The table lists the minimum optical phonon frequency and band gap of 6 crystals that contain arsenic, calculated with PBE in Quantum ESPRESSO. Mean atomic mass: taken from the formula, not from the calculations.

```
crystal            min. optical phonon at Γ (cm⁻¹)  mean atomic mass (u)  band gap (eV)
Tl3AsSe3 (R3m)                                16.1                 132.1          0.846
AlGaInAs3 (P3m1)                              44.5                  72.7          0.000
Li2PbAsN (P4/mmm)                            -29.9                  62.0          0.000
Ca4As2O (I4/mmm)                              91.2                  46.6          1.222
Al2Ga2AsP3 (Amm2)                             76.1                  45.2          1.403
CsAsF6 (R-3)                                  28.9                  40.2          4.923
```

Crystals with a higher mean atomic mass mostly have a smaller band gap. Tl3AsSe3 and Li2PbAsN go against this. Tl3AsSe3 has the higher mean atomic mass (132.1 u against 62.0 u), yet its band gap is larger: 0.846 eV against 0.000 eV. PBE band gaps: usually smaller than measured. In the table of phonon frequencies, a negative value stands for an imaginary frequency. Such a mode indicates that the structure, as given, is not stable.